**Results for films that contain chlorine: ionisation energy, electron affinity and minimum direct gap**

The following table contains the calculated ionisation energy, electron affinity and minimum direct gap for 10 films that contain chlorine. All values were obtained with LDA in GPAW 26.7.0. Prior to these calculations, the structures were relaxed with PBE.

```
crystal         crystal structure    film  ionisation energy (eV)  electron affinity (eV)  minimum direct gap (eV)
BaClF(100)                 P4/nmm   4.4 Å                   7.604                   2.167                      5.5
InAuAsCl(100)              Pmn2_1   8.1 Å                   5.773                   5.234                      0.8
Rb5H4Cl(001)               I4/mmm  12.4 Å                   3.798                   1.256                      2.5
KNaCl2(11-20)                R-3m  10.6 Å                   6.155                   2.077                      4.1
BiSeCl(010)                  Pnma   8.3 Å                   6.142                   4.202                      2.0
CuCl(11-20)              wurtzite   5.7 Å                   5.872                   3.753                      2.1
Cd2AsCl(11-20)               P3m1   9.0 Å                   5.406                   4.760                      0.6
RbLaCl4(11-20)               R-3m  10.2 Å                   7.049                   3.204                      3.9
BaCl2(111)               fluorite   4.3 Å                   7.107                   2.243                      5.0
Rb2TiCl6(111)               Fm-3m  11.8 Å                   6.909                   4.775                      2.2
```

The highest ionisation energy in the set belonged to BaClF(100), at 7.604 eV, while Rb5H4Cl(001) had the lowest ionisation energy, at 3.798 eV. The ionisation energy tended to be higher where the minimum direct gap was larger, with some exceptions. Compared with BiSeCl(010), Rb5H4Cl(001) had a larger minimum direct gap (2.5 eV against 2.0 eV) but a lower ionisation energy (3.798 eV against 6.142 eV), contrary to the trend.